The values in this table come from revPBE calculations in GPAW and cover the mean nearest-neighbour distance and Fermi velocity of 11 crystals that contain palladium.

```
crystal,structure,mean nearest-neighbour distance (Å),mean Fermi velocity (×10⁵ m/s)
LaPd3,Cu3Au type,3.0178,7.1
LuPd3,Cu3Au type,2.9143,4.2
Hf2Pd,I4/mmm,2.9099,4.3
InPd,CsCl type,2.8788,9.4
ScPd3,Cu3Au type,2.8515,3.7
PdPtTe2,P-3m1,2.8272,5.5
PdPt2,P-3m1,2.8052,3.3
TiPd3,Cu3Au type,2.7910,2.3
TiPd,CsCl type,2.7674,3.4
AlPd,CsCl type,2.6795,9.8
Ni2PdSn,F-43m,2.6687,4.9
```

The largest mean nearest-neighbour distance belongs to LaPd3 (3.0178 Å), the smallest to Ni2PdSn (2.6687 Å). Across these crystals, knowing the mean nearest-neighbour distance tells little about the Fermi velocity. The mean nearest-neighbour distance hardly separates AlPd (2.6795 Å) from Ni2PdSn (2.6687 Å), while the Fermi velocity does: 9.8 ×10⁵ m/s against 4.9 ×10⁵ m/s.